## Crystals that contain bismuth compared by density, volume per atom and formation energy

This entry covers 10 crystals that contain bismuth. Their density, volume per atom and formation energy come from r2SCAN calculations run in VASP. Unlike the other columns, the mean atomic mass is not computed but simply read off from the formula.

| crystal | structure | density (g/cm³) | volume per atom (Å³) | formation energy (eV/atom) | mean atomic mass (u) |
|---|---|---|---|---|---|
| V4Fe4BiAs3 | P-43m | 8.24 | 14.451 | -0.16 | 72 |
| MnFeBi2O6 | R-3 | 8.69 | 11.935 | -1.55 | 62 |
| BaTa2Bi2O9 | I4/mmm | 9.15 | 13.754 | -2.59 | 76 |
| V2AlBiO8 | P-1 | 5.66 | 11.389 | -2.44 | 39 |
| Ag2SnBiAsS6 | P312 | 5.57 | 21.991 | -0.22 | 74 |
| Zr2AlRh4Bi | R-3m | 10.06 | 17.124 | -0.81 | 104 |
| Bi2O3 | P-3m1 | 10.07 | 15.363 | -1.22 | 93 |
| Hg2GeSnBi3P | P1 | 7.99 | 32.495 | 0.13 | 156 |
| V6BiSb3 | R3m | 8.11 | 18.024 | -0.11 | 88 |
| LaAl2BiO6 | P-3m1 | 6.27 | 13.176 | -2.74 | 50 |

Of all the crystals listed, Hg2GeSnBi3P comes out with the largest volume per atom (32.495 Å³), while V2AlBiO8 has the smallest (11.389 Å³). In general, where the volume per atom is larger, the mean atomic mass is higher too, with some exceptions. It does not hold for Ag2SnBiAsS6 and Bi2O3. Here the crystal with the larger volume per atom, Ag2SnBiAsS6 (21.991 Å³ against 15.363 Å³), is also the one whose mean atomic mass is lower (74 u against 93 u).

Whether all of these crystals can be made is not something these calculations show. A few of them exist only on paper.